Below you'll find 10 crystals of space group Pmmm with their volume per atom and density. These are calculated values. The method was HISS, run in the unnamed plane-wave code. Mean atomic mass needs no calculation here. The formula alone gives it.

| crystal | volume per atom (Å³) | density (g/cm³) | mean atomic mass (u) |
|---|---|---|---|
| CoCuAuSn | 14.6 | 12.43 | 109.5 |
| NiAuPd4Sn2 | 15.7 | 12.16 | 114.8 |
| Co2Cu2AgAuSn2 | 14.7 | 11.12 | 98.4 |
| NiAgPd4Sn2 | 15.7 | 10.95 | 103.7 |
| NiCuPd4Sn2 | 15.0 | 10.85 | 98.2 |
| CoNiPd4Sn2 | 15.1 | 10.71 | 97.6 |
| CoCuAgSn | 14.8 | 9.82 | 87.3 |
| Pb2TeSe | 31.7 | 8.13 | 155.2 |
| Pb6Te3SeS2 | 30.8 | 7.94 | 147.4 |
| Pb2TeS | 30.3 | 7.86 | 143.5 |

Crystals with a larger volume per atom mostly have a higher mean atomic mass as well. It is a tendency, not a strict rule. Against this, CoNiPd4Sn2 has a larger volume per atom than CoCuAuSn (15.1 Å³ against 14.6 Å³). Its mean atomic mass, 97.6 u, is lower than that of CoCuAuSn, 109.5 u. The 3 crystals that contain lead have a mean volume per atom of 30.9 Å³. The others average 15.1 Å³. For volume per atom, Pb2TeSe is at the top with 31.7 Å³. CoCuAuSn is at the bottom with 14.6 Å³.